# Computed lattice parameter c and formation energy, crystals of space group P6_3/mcm that contain bismuth

The table gives lattice parameter c and formation energy for 8 crystals of space group P6_3/mcm that contain bismuth, calculated with PBE+U in VASP. Mean atomic mass is taken from the formula rather than calculated.

```
crystal,c (Å),mean atomic mass (u),formation energy (eV/atom)
Eu3ZrBi3Sb2,6.54,158,-0.676
Eu3Y2Bi3,6.85,158,-0.767
Eu2Tb3CuBi3,6.80,163,-0.664
Gd5NiBi3,6.57,164,-0.689
Nd3Eu2Bi3,6.78,170,-0.762
Gd3MnPb3Bi2,6.39,174,-0.334
Gd3ZrBi5,6.52,179,-0.671
Gd3Hf2AuBi3,6.22,184,-0.522
```

Eu3Y2Bi3 has the largest lattice parameter c in the table, at 6.85 Å, and Gd3Hf2AuBi3 the smallest, at 6.22 Å. As a rule, though with exceptions, a crystal with a larger lattice parameter c here has a lower mean atomic mass. One exception: Nd3Eu2Bi3 has a larger lattice parameter c than Eu3ZrBi3Sb2, 6.78 Å against 6.54 Å, but a higher mean atomic mass, 170 u against 158 u.